Using SevenNet 0.13.0 at the SevenNet-0+D3(BJ) level, the density, lattice parameter a and formation energy were obtained for 10 crystals of space group Imm2 that contain selenium. They are listed below. The mean atomic mass column is obtained from the formula, not from the calculations.

<table>
<tr><th>crystal</th><th>density (g/cm³)</th><th>mean atomic mass (u)</th><th>a (Å)</th><th>formation energy (eV/atom)</th></tr>
<tr><td>Hg5SeS4</td><td>7.5</td><td>121.0</td><td>4.2194</td><td>-0.199</td></tr>
<tr><td>Cd2HgSeS2</td><td>5.9</td><td>94.8</td><td>4.1994</td><td>-0.491</td></tr>
<tr><td>ZnCd2Se3</td><td>5.5</td><td>87.9</td><td>4.2025</td><td>-0.601</td></tr>
<tr><td>Zn2HgSeS2</td><td>5.8</td><td>79.1</td><td>3.9306</td><td>-0.590</td></tr>
<tr><td>Cd5SeS4</td><td>4.9</td><td>76.9</td><td>4.1745</td><td>-0.654</td></tr>
<tr><td>WMo3Se2S6</td><td>6.4</td><td>68.5</td><td>3.1900</td><td>-0.948</td></tr>
<tr><td>Mg2HgSeS2</td><td>4.4</td><td>65.4</td><td>4.0836</td><td>-0.997</td></tr>
<tr><td>Be2HgSeS2</td><td>5.6</td><td>60.3</td><td>3.5732</td><td>-0.701</td></tr>
<tr><td>Zn5SeS4</td><td>4.4</td><td>53.4</td><td>3.8434</td><td>-0.830</td></tr>
<tr><td>Mg5SeS4</td><td>2.4</td><td>32.9</td><td>4.0139</td><td>-1.445</td></tr>
</table>

On the whole, the lattice parameter a is larger where the mean atomic mass is higher. WMo3Se2S6 and Mg5SeS4 go against this: WMo3Se2S6 has the higher mean atomic mass (68.5 u against 32.9 u), yet its lattice parameter a is smaller (3.1900 Å against 4.0139 Å). Likewise, Zn2HgSeS2 and Mg2HgSeS2 do not follow the pattern. Zn2HgSeS2 has the higher mean atomic mass, 79.1 u against 65.4 u. Its lattice parameter a, however, is smaller than the one obtained for Mg2HgSeS2: 3.9306 Å compared with 4.0836 Å. The lattice parameter a increases steadily down the group in Zn5SeS4 3.8434 Å, Cd5SeS4 4.1745 Å, Hg5SeS4 4.2194 Å. The largest lattice parameter a belongs to Hg5SeS4 (4.2194 Å) and the smallest to WMo3Se2S6 (3.1900 Å).